**A comparison of point defects in crystals that contain scandium by outward shift of the neighbours and defect formation energy**

In the table I have put together the outward shift of the neighbours and defect formation energy of 14 point defects in crystals that contain scandium. I calculated every value myself in UPET 0.3.1 at the PET-OMat-S level.

| crystal | crystal structure | defect | mean outward shift of neighbours (Å) | defect formation energy (eV) |
|---|---|---|---|---|
| Sc3Al2N5 | R-3m | Al-on-Sc antisite (site 2 of 2), cell of 40 atoms | −0.07 | 1.79 |
| ScZn | CsCl type | Zn vacancy, cell of 31 atoms | −0.05 | 0.86 |
| ScTaFe3Pt3 | P-4m2 | Fe vacancy (next to 4 Fe, 4 Pt and 4 Ta), −1% biaxial strain in the (001) plane, cell of 31 atoms | −0.01 | 1.42 |
| YScInN3 | I4mm | N vacancy (next to 4 In, 1 Sc and 1 Y), cell of 29 atoms | 0.00 | 1.39 |
| Y2Sc3InN6 | Cm | In-on-Y antisite (site 1 of 2), cell of 24 atoms | 0.00 | 4.10 |
| ScPdSb | Imm2 | Sb vacancy, +0.75% biaxial strain in the (110) plane, cell of 23 atoms | 0.02 | 3.81 |
| Sc2Pt3Si2 | Pbam | Pt-on-Si antisite, cell of 28 atoms | 0.04 | 1.24 |
| ScAlN2 | P-6m2 | Sc vacancy, cell of 47 atoms | 0.04 | 8.62 |
| Sc2InN3 | C2/m | In vacancy, cell of 35 atoms | 0.10 | 4.16 |
| ScInN2 | P2/m | In vacancy (site 2 of 2), cell of 23 atoms | 0.10 | 4.30 |
| YSc2InN4 | R3m | Y vacancy, cell of 31 atoms | 0.13 | 7.82 |
| Sc4InN5 | C2/m | Sc vacancy (site 1 of 2), cell of 29 atoms | 0.15 | 8.84 |
| ScAl3Ga2N6 | Cm | Al vacancy (site 1 of 3), cell of 35 atoms | 0.22 | 9.14 |
| ScIn3O6 | R3 | In vacancy (site 1 of 3), cell of 29 atoms | 0.25 | 8.08 |

When I compared the defect formation energy with the outward shift of the neighbours, a higher defect formation energy was most of the time linked to a larger outward shift of the neighbours. For the Al-on-Sc antisite in Sc3Al2N5 and the Pt-on-Si antisite in Sc2Pt3Si2, the relation is reversed. The defect formation energy of the Al-on-Sc antisite in Sc3Al2N5 is higher (1.79 eV against 1.24 eV), but its outward shift of the neighbours is smaller (−0.07 Å against 0.04 Å). At the top of the range for outward shift of the neighbours is the In vacancy in ScIn3O6 with 0.25 Å, and at the bottom is the Al-on-Sc antisite in Sc3Al2N5 with −0.07 Å.

All defects I considered are neutral. Their energies refer to atoms exchanged with the pure elements.